The table lists the minimum optical phonon frequency and elastic constant C33 of 12 crystals that contain silver, calculated with PET-OMat-S in UPET.

```
crystal     structure  min. optical phonon at Γ (cm⁻¹)  C33 (GPa)
CuAgAu3Sn3       P3m1                            41.06        137
CuAg3          I4/mmm                            97.21        112
InAg6Sn        P4/mmm                            57.27         81
InAgAu3          P3m1                            45.68        126
Ag6MoSiO8          R3                            43.90         82
ZrAgGe         I4/mmm                            75.90        175
Ni3Ag4Ir          R3m                            31.56        218
Hf2FeAgO6          R3                            81.72        205
ZnAgPt2        P4/mmm                            67.78        185
Ni2Cu3Ag3       P-6m2                           -54.32        207
AgMo             R-3m                            89.41        242
AgAu4            R-3m                            25.30        147
```

At the extremes of minimum optical phonon frequency lie CuAg3, with 97.21 cm⁻¹, and Ni2Cu3Ag3, with -54.32 cm⁻¹. The data give no clear link between the minimum optical phonon frequency and the elastic constant C33. Negative entries in the phonon table denote imaginary frequencies, which indicate that the structure is not stable in this form.